Calculations with r2SCAN in the unnamed code gave the distance to the site's neighbours, substitution energy and change in volume per atom shown here. The set covers 11 point defects in crystals that contain titanium.

```
crystal    crystal structure                      defect  mean distance to neighbours (Å)  substitution energy (eV)  change in volume (%)
BaCaTi2O6               Amm2  Cs-doped, cell of 40 atoms                            2.928                      5.93                  0.93
HfTi3O8                   Cm  Nb-doped, cell of 36 atoms                            1.994                      1.43                  1.08
Ti5Ge3N             P6_3/mcm   S-doped, cell of 36 atoms                            2.382                      1.06                  2.59
Ti2AlN              P6_3/mmc   F-doped, cell of 32 atoms                            2.222                      1.03                  0.55
Sr2TiO4               I4/mmm  Ta-doped, cell of 63 atoms                            1.974                      0.88                  0.94
Ba2TiNbO6             P4/mmm   F-doped, cell of 30 atoms                            2.225                     -0.34                  0.82
Ti2Ga               P6_3/mmc  Ge-doped, cell of 36 atoms                            2.795                     -0.53                 -0.22
TiSe               NiAs type   S-doped, cell of 36 atoms                            2.481                     -0.71                 -0.64
HfTi4N5                 R-3m   O-doped, cell of 40 atoms                            2.213                     -1.61                  0.17
Ti3AlC                 Pm-3m   N-doped, cell of 35 atoms                            2.065                     -1.72                 -0.59
Ti8C5                   R-3m   F-doped, cell of 26 atoms                            2.266                     -2.25                  0.40
```

- The substitution energy is highest for Cs-doped BaCaTi2O6 and lowest for F-doped Ti8C5. The two values are 5.93 eV and -2.25 eV.
- A higher substitution energy usually goes with a larger change in volume per atom in this table.
- The trend fails for S-doped TiSe against F-doped Ti8C5. Substitution energy: -0.71 eV and -2.25 eV. Change in volume per atom: -0.64 % and 0.40 %. The change in volume per atom of S-doped TiSe is smaller despite the higher substitution energy.
- Among the 4 crystals that contain oxygen, the mean substitution energy is 1.97 eV. Among the others it is -0.68 eV.

All defects are taken as neutral. Defect energies refer to exchange of atoms with the pure elements.